### Lattice parameter a and elastic constant C44 of crystals of space group P-3m1

Calculations with r2SCAN in GPAW 26.7.0 give the lattice parameter a and elastic constant C44 shown here. The set holds 6 crystals of space group P-3m1. Mean atomic mass needs no calculation. The formula alone gives it.

| crystal | a (Å) | C44 (GPa) | mean atomic mass (u) |
|---|---|---|---|
| SiGe | 3.913 | 53 | 50.36 |
| K2BaS2 | 4.857 | 16 | 55.93 |
| BaAg2S2 | 4.395 | 14 | 83.44 |
| BaCd2P2 | 4.425 | 32 | 84.82 |
| BaCd2As2 | 4.548 | 26 | 102.40 |
| NaAu3Se2 | 5.878 | 9 | 128.64 |

Look at elastic constant C44 and lattice parameter a side by side. A higher elastic constant C44 usually comes with a smaller lattice parameter a. Take BaCd2As2 and BaAg2S2. BaCd2As2 has the higher elastic constant C44, 26 GPa against 14 GPa. But its lattice parameter a is larger, 4.548 Å against 4.395 Å. Compare the two ends. SiGe shows the highest elastic constant C44, 53 GPa. NaAu3Se2 shows the lowest elastic constant C44, 9 GPa.